Calculations with PET-OMat-S in UPET 0.3.1 gave defect formation energy and maximum shift of a host atom for 6 lithium interstitials, as tabulated below.

| crystal | crystal structure | defect | defect formation energy (eV) | max. shift of a host atom (Å) |
|---|---|---|---|---|
| GaN | wurtzite | Li interstitial, +2% biaxial strain in the (0001) plane, cell of 37 atoms | 0.9 | 0.107 |
| SiSn | zinc blende | Li interstitial, cell of 33 atoms | -0.2 | 0.039 |
| AlGaAsN | P3m1 | Li interstitial, cell of 33 atoms | -0.2 | 0.150 |
| Al2Ga5Sb7 | Imm2 | Li interstitial, cell of 29 atoms | -0.3 | 0.114 |
| Ca4LiGaAs4 | Cm | Li interstitial, cell of 31 atoms | -0.5 | 0.566 |
| ZrTiPb2O6 | P4mm | Li interstitial, cell of 31 atoms | -0.5 | 0.835 |

Maximum shift of a host atom generally runs against defect formation energy: crystals whose defect formation energy is higher mostly have a smaller maximum shift of a host atom. The Li interstitial in GaN and the Li interstitial in SiSn run against this tendency. The Li interstitial in GaN has the higher defect formation energy, 0.9 eV against -0.2 eV, yet its maximum shift of a host atom is larger: 0.107 Å against 0.039 Å.

All defects are neutral, and the energies refer to exchange of atoms with the pure elements.